**Computed formation energy and density of states near the Fermi level of crystals that contain palladium**

This table holds 10 crystals that contain palladium. Its columns give the formation energy and density of states near the Fermi level. All values came from PBEsol calculations in GPAW.

```
crystal             formation energy (eV/atom)  DOS within 0.2 eV of the Fermi level (states/eV per atom)
Pd2SiGe (Pmma)                         −0.5035                                                       0.25
Ni3PdSiGe3 (Pm)                        −0.4351                                                       0.31
SrPd2As2 (P4/nmm)                      −0.7892                                                       0.49
NiPd2PtSi2 (P-4m2)                     −0.5822                                                       0.51
LaPd2Ge2 (I4/mmm)                      −0.8893                                                       0.56
TiInAgPd (F-43m)                       −0.2488                                                       0.60
PdPt3Mo2 (Pmm2)                        −0.3404                                                       0.62
MnFePdPt (Pmm2)                        −0.0969                                                       0.87
FeCo2Pd (P2/m)                          0.0662                                                       0.88
FeCo2Ni4Pd (P-4m2)                      0.0045                                                       1.10
```

The highest formation energy belonged to FeCo2Pd. It came to 0.0662 eV/atom. The lowest belonged to LaPd2Ge2, at −0.8893 eV/atom. We saw a tendency in the table. Where the density of states near the Fermi level was higher, the formation energy was mostly higher too. LaPd2Ge2 went against this. Its density of states near the Fermi level was higher than that of Pd2SiGe (0.56 states/eV per atom against 0.25 states/eV per atom). Yet its formation energy was lower: −0.8893 eV/atom against −0.5035 eV/atom. The same happened with NiPd2PtSi2 and Ni3PdSiGe3. NiPd2PtSi2 had a higher density of states near the Fermi level (0.51 states/eV per atom for NiPd2PtSi2, 0.31 states/eV per atom for Ni3PdSiGe3). But its formation energy was lower, at −0.5822 eV/atom compared with −0.4351 eV/atom. Among the crystals that contain iron, 3 in all, the formation energy averaged −0.0087 eV/atom. The remaining crystals averaged −0.5412 eV/atom.